# Formation energy and volume per atom of crystals of space group P2_12_12_1

I calculated the formation energy and volume per atom of 14 crystals of space group P2_12_12_1 with PBE+U in VASP, and the table below lists the results. Unlike the other columns, the mean atomic mass is not computed but read off the formula.

| crystal | formation energy (eV/atom) | mean atomic mass (u) | volume per atom (Å³) |
|---|---|---|---|
| BaErVO4 | −3.072 | 59.93 | 17.32 |
| BaFeF5 | −3.371 | 41.17 | 15.49 |
| CaTlNiO4 | −1.605 | 52.45 | 14.47 |
| CsNiBO3 | −2.086 | 41.73 | 15.33 |
| BaCrF5 | −3.602 | 40.62 | 15.17 |
| CaLaCoO4 | −2.794 | 43.13 | 14.94 |
| SrScFeO4 | −2.830 | 36.06 | 14.71 |
| SrMnSiO4 | −2.983 | 33.52 | 14.17 |
| KNiBO3 | −2.136 | 26.10 | 13.55 |
| BaNiGeO4 | −2.223 | 47.52 | 15.47 |
| SrVTlO4 | −2.525 | 58.13 | 16.64 |
| CsRbFeO2 | −1.453 | 61.24 | 27.61 |
| SrMnF5 | −3.423 | 33.94 | 15.25 |
| RbNiBO3 | −2.114 | 33.83 | 14.28 |

- Crystals with a higher mean atomic mass mostly have a larger volume per atom as well, though not in every case.
- Compare CaTlNiO4 and BaFeF5. The mean atomic mass of CaTlNiO4 is higher (52.45 u against 41.17 u), and still its volume per atom is smaller (14.47 Å³ against 15.49 Å³).
- I get the smallest volume per atom for KNiBO3 (13.55 Å³) and the largest volume per atom for CsRbFeO2 (27.61 Å³).